Table of calculated Young's modulus, bulk modulus and Poisson's ratio: crystals that contain palladium

Listed below are 12 crystals that contain palladium together with their Young's modulus, bulk modulus and Poisson's ratio. Each value comes from a calculation with PET-OMat-S in UPET.

| crystal | structure | Young's modulus (GPa) | bulk modulus (GPa) | Poisson's ratio |
|---|---|---|---|---|
| CoPdB2 | P2_1/m | 205.49 | 230.03 | 0.351 |
| HfTiPd6 | P4/mmm | 213.05 | 176.52 | 0.299 |
| Co6CuPd | Pmm2 | 199.32 | 176.51 | 0.312 |
| CoPdSiGe | P4mm | 136.03 | 156.24 | 0.355 |
| Fe2NiPd5 | I4/mmm | 183.88 | 146.77 | 0.291 |
| Ni4Pd3SiGe4 | I4mm | 43.60 | 142.55 | 0.449 |
| ZrPd7As2 | I4/mmm | 104.34 | 138.20 | 0.374 |
| LiPd2Sn | Heusler | 50.25 | 105.67 | 0.421 |
| LiPd2Bi | P4/mmm | 46.43 | 84.81 | 0.409 |
| Pd2Sb2PI | P2_1 | 67.42 | 78.15 | 0.356 |
| SrPd2 | cubic Laves | 80.95 | 77.99 | 0.327 |
| CaZn4Pd | Cmmm | 88.38 | 71.71 | 0.295 |

The highest Poisson's ratio in the table belongs to Ni4Pd3SiGe4 (0.449), and the lowest belongs to Fe2NiPd5 (0.291). In most cases, a higher Poisson's ratio goes together with a lower Young's modulus. Comparing CoPdB2 with CaZn4Pd shows an exception. The Poisson's ratio of CoPdB2 is higher (0.351 against 0.295), while its Young's modulus is higher (205.49 GPa against 88.38 GPa). In the comparison of HfTiPd6 with Fe2NiPd5, the tendency is broken as well. The Poisson's ratio is 0.299 for HfTiPd6 and 0.291 for Fe2NiPd5, so HfTiPd6 has the higher Poisson's ratio. The Young's modulus of HfTiPd6 is still higher, with 213.05 GPa against 183.88 GPa. The Poisson's ratio of HfTiPd6 (0.299) is close to that of CaZn4Pd (0.295), but the Young's modulus is clearly different, at 213.05 GPa against 88.38 GPa.